For 15 crystals with the wurtzite structure I computed the lattice parameter a and minimum direct gap using r2SCAN as implemented in GPAW. The values are collected below.

```
crystal	a (Å)	minimum direct gap (eV)
HfS	3.447	0.2
CuF	2.792	0.7
CuBr	4.000	0.9
ZnO	3.231	1.2
AgBr	4.454	1.5
CuI	4.266	1.7
ZnSe	3.988	2.0
MgTe	4.576	3.2
BeTe	3.987	3.2
MgSe	4.223	3.4
MgS	4.030	4.1
MgO	3.294	4.2
LiI	4.561	5.0
LiCl	3.907	6.6
BN	2.543	9.0
```

In this set the lattice parameter a is smallest for BN (2.543 Å) and largest for MgTe (4.576 Å). I see no clear relation between the minimum direct gap and the lattice parameter a in this table.